**Calculated electron affinity, ionisation energy and band gap of films with (10-10) faces**

The calculations cover 13 films with (10-10) faces. They were run with HSE06@PBE in GPAW. The table collects the resulting electron affinity, ionisation energy and band gap. The crystal structures were relaxed beforehand with PBE.

| crystal | crystal structure | film | electron affinity (eV) | ionisation energy (eV) | band gap (eV) |
|---|---|---|---|---|---|
| CdSe(10-10) | wurtzite | 15.2 Å | 4.547 | 6.25 | 1.71 |
| MgCdSe2(10-10) | P6_3mc | 11.2 Å | 4.354 | 6.35 | 1.99 |
| BP(10-10) | wurtzite | 8.3 Å | 4.059 | 5.55 | 1.49 |
| HgTe(10-10) | P3_221 | 11.0 Å | 4.058 | 5.49 | 1.43 |
| ZnS(10-10) | P6_3mc | 11.1 Å | 3.908 | 5.90 | 1.99 |
| GaAs(10-10) | wurtzite | 7.0 Å | 3.696 | 5.35 | 1.66 |
| AlN(10-10) | wurtzite | 8.1 Å | 2.777 | 6.52 | 3.75 |
| MgO(10-10) | wurtzite | 11.5 Å | 2.372 | 6.76 | 4.38 |
| CsTlI2(10-10) | P-3m1 | 9.0 Å | 2.329 | 6.05 | 3.73 |
| LuF3(10-10) | P-3m1 | 6.7 Å | 1.688 | 11.23 | 9.54 |
| SiC(10-10) | P6_3mc | 5.4 Å, H-capped | 1.518 | 5.73 | 4.21 |
| Na2LiF3(10-10) | P-3m1 | 5.5 Å | 1.508 | 9.32 | 7.81 |
| GeC(10-10) | wurtzite | 14.1 Å, H-capped | 1.453 | 4.85 | 3.40 |

Of all crystals in the table, LuF3(10-10) has the largest band gap, at 9.54 eV. The smallest band gap belongs to HgTe(10-10), at 1.43 eV. The band gap and the ionisation energy tend to go together. A larger band gap mostly comes with a higher ionisation energy. Compare SiC(10-10) with MgCdSe2(10-10). The band gap of SiC(10-10) is larger, 4.21 eV against 1.99 eV. But the ionisation energy of SiC(10-10) is lower, 5.73 eV against 6.35 eV. GeC(10-10) and CdSe(10-10) give another counterexample. Here GeC(10-10) has a larger band gap than CdSe(10-10), at 3.40 eV versus 1.71 eV. But the ionisation energy of GeC(10-10) is lower, at 4.85 eV versus 6.25 eV.